**Calculated defect formation energy, outward shift of the neighbours and maximum shift of a host atom, point defects in crystals that contain lead**

For 14 point defects in crystals that contain lead, the defect formation energy, outward shift of the neighbours and maximum shift of a host atom were calculated with PBEsol in VASP and collected in the table below.

```
crystal	crystal structure	defect	defect formation energy (eV)	mean outward shift of neighbours (Å)	max. shift of a host atom (Å)
SnPb4TeSe4	R3m	Pb vacancy (site 1 of 4), cell of 29 atoms	1.662	0.0	0.20
Ti3PbO8	Cmmm	O vacancy (next to 1 O, 1 Pb and 2 Ti), cell of 23 atoms	1.307	-0.2	0.84
Mg2Pb2Se3S	Cm	Se-on-S antisite (next to 2 Mg and 4 Pb), cell of 32 atoms	0.136	0.1	0.07
SnPb2Se3	P-3m1	Pb vacancy, cell of 23 atoms	1.503	0.1	0.19
BaPbO3	Imma	O vacancy (4-fold site), cell of 29 atoms	1.634	0.0	0.49
Si2PbC3	P6_3mc	C-on-Si antisite (site 2 of 2), cell of 36 atoms	4.645	-0.2	0.28
La5Pb3Cl	P6_3/mcm	Cl vacancy, cell of 35 atoms	4.029	-0.1	0.07
CdPbSe2	R-3m	Cd vacancy, cell of 27 atoms	1.840	0.1	0.14
MgPbO2	P4/nmm	Pb vacancy, cell of 31 atoms	4.199	0.2	0.24
Ir2Pb2O7	Fd-3m	O vacancy (4-fold site), cell of 43 atoms	0.670	-0.1	0.21
Pb3SeS2	P-3m1	Pb vacancy (next to 3 S and 3 Se), cell of 23 atoms	2.261	0.1	0.13
Pb4Se3S	P4/mmm	Se vacancy (site 1 of 2), cell of 31 atoms	2.119	-0.1	0.24
SiPbC2	P3m1	Si-on-C antisite (site 6 of 6), cell of 36 atoms	0.955	0.2	0.46
Hf4Ni4Si3Pb	P-43m	Hf vacancy (site 1 of 2), cell of 23 atoms	5.183	-0.2	0.17
```

The 4 crystals that contain oxygen averaged 0.45 Å in maximum shift of a host atom, while all other crystals averaged 0.20 Å. The maximum shift of a host atom and the outward shift of the neighbours showed no clear relation in this table. Defect energies were computed for neutral defects, with atoms exchanged with the pure elements.